For 9 films that contain titanium, the table gives the work function and mean nearest-neighbour distance. The calculations used PBEsol as implemented in VASP 6.6.1.

| crystal | crystal structure | film | work function (eV) | mean nearest-neighbour distance (Å) |
|---|---|---|---|---|
| TiWO4(100) | I-4m2 | 7.8 Å | 3.95 | 1.89 |
| TiAl2Co(11-20) | R3m | 5.7 Å | 3.92 | 2.39 |
| HfTi2N3(110) | I4/mmm | 4.3 Å | 2.52 | 2.08 |
| Ti2In3Pt3(111) | – | 9 Å, In at the surface | 4.03 | 2.68 |
| TiSiGe(100) | C2/m | 6.9 Å | 4.25 | 2.55 |
| ZrTiNbN3(110) | I4mm | 6.6 Å | 2.66 | 2.09 |
| TiNiSi2(001) | Pmmn | 9.7 Å | 3.65 | 2.35 |
| ZrTi2N3(110) | I4/mmm | 6.5 Å | 2.66 | 2.07 |
| Ti2ZnPd(110) | P4/mmm | 6.8 Å | 4.38 | 2.64 |

Ti2ZnPd(110) has the largest work function, at 4.38 eV, and HfTi2N3(110) the smallest, at 2.52 eV. In general, a larger mean nearest-neighbour distance goes with a larger work function, with some exceptions. The tendency does not hold for ZrTiNbN3(110) and TiWO4(100). Although the mean nearest-neighbour distance of ZrTiNbN3(110) is larger (2.09 Å against 1.89 Å), its work function is smaller (2.66 eV against 3.95 eV). The 3 crystals that contain nitrogen have a mean work function of 2.61 eV. The others have a mean of 4.03 eV.